Calculations with r2SCAN+D4 in the unnamed plane-wave code gave the surface energy, band gap and ionisation energy of 9 films that contain cadmium. The table shows the results.

```
crystal            crystal structure    film  surface energy (J/m²)  band gap (eV)  ionisation energy (eV)
Zn2Cd2SeS3(11-20)                R3m   4.0 Å                   0.45          2.662                     6.2
CdTe(10-10)                 wurtzite   4.0 Å                   0.29          2.165                     5.5
CdS(10-10)                  wurtzite   7.1 Å                   0.50          2.023                     6.2
Cd2SeS(110)                    I-42d   8.4 Å                   0.49          1.942                     6.1
MgCdHg3S5(100)                  Imm2   8.3 Å                   0.44          1.437                     6.0
Cd2PCl(11-20)                    R3m  10.8 Å                   0.32          1.155                     5.1
Ga4CdBi4S(010)                   R3m   6.6 Å                   0.47          0.393                     4.5
ZnCdO2(110)                   P4/mmm   6.8 Å                   0.77          0.325                     4.7
CdSiBi2(110)                   I-42d  11.5 Å                   0.45          0.270                     4.4
```

The 5 crystals that contain sulfur have a mean ionisation energy of 5.8 eV. The others have a mean of 4.9 eV. The ionisation energy and the band gap tend to rise together. A higher ionisation energy usually goes with a larger band gap. Cd2SeS(110) and CdTe(10-10) break the pattern. The ionisation energy is 6.1 eV for Cd2SeS(110) and 5.5 eV for CdTe(10-10). The band gap is 1.942 eV for Cd2SeS(110) and 2.165 eV for CdTe(10-10), so that of Cd2SeS(110) is smaller.